This memo covers 10 point defects in crystals that contain aluminium. For each, maximum atomic spin moment and maximum gap near the Fermi level were calculated with PBE, using SIESTA.

```json
[
  {"crystal": "Al2O3", "crystal structure": "R-3c", "defect": "Sn-doped, cell of 40 atoms", "max. spin moment of an atom (μB)": 0.3, "max. gap near the Fermi level (eV)": 3.4},
  {"crystal": "LaYAl2O6", "crystal structure": "R32", "defect": "Sn-doped, cell of 40 atoms", "max. spin moment of an atom (μB)": 0.3, "max. gap near the Fermi level (eV)": 3.0},
  {"crystal": "La2YAlO6", "crystal structure": "R-3", "defect": "16.7% N", "max. spin moment of an atom (μB)": 0.7, "max. gap near the Fermi level (eV)": 2.7},
  {"crystal": "ScAlN2", "crystal structure": "P3m1", "defect": "S-doped, cell of 36 atoms", "max. spin moment of an atom (μB)": 0.2, "max. gap near the Fermi level (eV)": 2.5},
  {"crystal": "AlCuNCl", "crystal structure": "P3m1", "defect": "11.1% Zn", "max. spin moment of an atom (μB)": 0.1, "max. gap near the Fermi level (eV)": 2.0},
  {"crystal": "AlGa2InO6", "crystal structure": "Cm", "defect": "Ga vacancy (site 2 of 2), cell of 29 atoms", "max. spin moment of an atom (μB)": 0.7, "max. gap near the Fermi level (eV)": 1.6},
  {"crystal": "Al3Ga2InN6", "crystal structure": "P1", "defect": "Fe-doped, cell of 36 atoms", "max. spin moment of an atom (μB)": 3.9, "max. gap near the Fermi level (eV)": 1.2},
  {"crystal": "AlGa5N6", "crystal structure": "P31m", "defect": "Al interstitial, cell of 37 atoms", "max. spin moment of an atom (μB)": 0.3, "max. gap near the Fermi level (eV)": 1.0},
  {"crystal": "AlSb", "crystal structure": "zinc blende", "defect": "H interstitial, cell of 33 atoms", "max. spin moment of an atom (μB)": 0.3, "max. gap near the Fermi level (eV)": 0.6},
  {"crystal": "Al5GaAsP5", "crystal structure": "Pmm2", "defect": "P-on-Al antisite (next to 1 As and 3 P), cell of 24 atoms", "max. spin moment of an atom (μB)": 0.0, "max. gap near the Fermi level (eV)": 0.5}
]
```

The maximum gap near the Fermi level ranges from 0.5 eV for the P-on-Al antisite in Al5GaAsP5 to 3.4 eV for Sn-doped Al2O3. No clear link between the maximum atomic spin moment and the maximum gap near the Fermi level appears in these results. The 4 crystals that contain oxygen have a mean maximum gap near the Fermi level of 2.7 eV. The others average 1.3 eV.